## Formation energy and longitudinal speed of sound for crystals that contain tin

This table gives the formation energy and longitudinal speed of sound of 12 crystals that contain tin. The values come from PET-OMAD-S calculations run in UPET. The mean atomic mass follows directly from the formula of each crystal.

\begin{tabular}{lrrrr}
\hline
crystal & structure & formation energy (eV/atom) & mean atomic mass (u) & longitudinal speed of sound (km/s) \\
\hline
Lu3ScAu4Sn4 & P-43m & -0.8134 & 153 & 3.629 \\
SrSn3Te4 & Pm-3m & -0.6369 & 119 & 3.392 \\
ZnSn4Te5 & I4/mmm & -0.2472 & 118 & 3.298 \\
Ag3Sn & Cu3Au type & -0.0338 & 111 & 3.720 \\
CdCu2SnTe4 & Aem2 & -0.1088 & 109 & 3.265 \\
Ti4PdPt3SiSn3 & R3m & -0.8151 & 106 & 4.829 \\
YAgSn & P-62m & -0.6623 & 105 & 4.097 \\
Si3Ge3Sn4 & Imm2 & 0.1007 & 78 & 4.364 \\
ZrTiSn2S8 & C2/m & -0.8908 & 53 & 4.250 \\
MgSnN2 & R3m & -0.3391 & 43 & 6.206 \\
Sc2ZnSnN4 & Pm & -0.8983 & 41 & 6.345 \\
Si22GeSn & P1 & 0.0234 & 34 & 7.329 \\
\hline
\end{tabular}

The longitudinal speed of sound mostly falls as the mean atomic mass rises. Crystals with a higher mean atomic mass usually show a lower longitudinal speed of sound. Lu3ScAu4Sn4 and CdCu2SnTe4 form an exception. The mean atomic mass of Lu3ScAu4Sn4 is 153 u, against 109 u for CdCu2SnTe4. The longitudinal speed of sound of Lu3ScAu4Sn4 is 3.629 km/s, which is higher than the 3.265 km/s of CdCu2SnTe4. For the 3 crystals that contain tellurium, the longitudinal speed of sound averages 3.318 km/s. For all others it averages 4.974 km/s.